Computed mean nearest-neighbour distance, Young's modulus, elastic constant C12 and transverse speed of sound for crystals that contain nickel

The table below lists the mean nearest-neighbour distance, Young's modulus, elastic constant C12 and transverse speed of sound of 12 crystals that contain nickel, all of which were calculated with PET-OMat-S in UPET 0.3.1.

| crystal | structure | mean nearest-neighbour distance (Å) | Young's modulus (GPa) | C12 (GPa) | transverse speed of sound (km/s) |
|---|---|---|---|---|---|
| LuZnInNi | F-43m | 2.8393 | 89.16 | 78.5 | 1.9 |
| Al2NiAg | R3m | 2.5953 | 104.62 | 85.8 | 2.5 |
| TmNiP | half-Heusler | 2.5512 | 150.21 | 72.6 | 2.6 |
| Al3NiAgIr | P4mm | 2.5844 | 155.61 | 96.3 | 2.6 |
| CdNi3N | Pm-3m | 2.0854 | 174.10 | 129.8 | 2.7 |
| TaMnAlNi | F-43m | 2.5909 | 181.00 | 169.0 | 2.6 |
| AlNiCuW | P4mm | 2.5265 | 216.68 | 140.4 | 2.8 |
| FeCoNi2 | R-3m | 2.4901 | 221.50 | 124.4 | 3.1 |
| NiO | R-3m | 2.1128 | 230.63 | 114.4 | 3.7 |
| MnFe2CoNi8 | P4mm | 2.4893 | 236.76 | 140.4 | 3.3 |
| TiNi3 | Cu3Au type | 2.5457 | 239.24 | 151.8 | 3.4 |
| Al4Co4NiRu | P4/mmm | 2.4812 | 240.46 | 139.8 | 3.7 |

The Young's modulus and the transverse speed of sound broadly rise together: crystals whose Young's modulus is higher usually also have a higher transverse speed of sound. One pair that departs from this trend is TiNi3 and NiO. Although the Young's modulus of TiNi3 is higher (239.24 GPa compared with 230.63 GPa), its transverse speed of sound of 3.4 km/s is lower than the 3.7 km/s found for NiO.